**Table of elastic constant C44 and lattice parameter a for crystals with the Heusler structure**

For 12 crystals with the Heusler structure, the table gives the elastic constant C44 and lattice parameter a as calculated with PET-MAD-S 1.6 in UPET 0.3.1.

<table>
<tr><th>crystal</th><th>C44 (GPa)</th><th>a (Å)</th></tr>
<tr><td>AlRu2W</td><td>97.49</td><td>6.10</td></tr>
<tr><td>Li2CuSb</td><td>50.51</td><td>6.31</td></tr>
<tr><td>LiIn2Pd</td><td>59.79</td><td>6.56</td></tr>
<tr><td>LiInAg2</td><td>39.57</td><td>6.59</td></tr>
<tr><td>TiTaNb2</td><td>23.03</td><td>6.59</td></tr>
<tr><td>TaWMo2</td><td>94.11</td><td>6.39</td></tr>
<tr><td>Cu2AgSn</td><td>58.69</td><td>6.30</td></tr>
<tr><td>Al2RhRu</td><td>117.42</td><td>5.97</td></tr>
<tr><td>InCuAu2</td><td>20.68</td><td>6.47</td></tr>
<tr><td>LiIn2Pt</td><td>65.12</td><td>6.54</td></tr>
<tr><td>AlCuRu2</td><td>142.44</td><td>5.92</td></tr>
<tr><td>NbAlRu2</td><td>103.80</td><td>6.16</td></tr>
</table>

Crystals with a larger lattice parameter a mostly have a lower elastic constant C44. Compare LiIn2Pt with Li2CuSb: LiIn2Pt has the larger lattice parameter a, 6.54 Å against 6.31 Å, while its elastic constant C44 of 65.12 GPa is higher than the 50.51 GPa of Li2CuSb. Of all crystals in the table, AlCuRu2 has the highest elastic constant C44 (142.44 GPa) and InCuAu2 the lowest (20.68 GPa). On average, the elastic constant C44 comes to 115.29 GPa for the 4 crystals that contain ruthenium and to 51.44 GPa for the rest.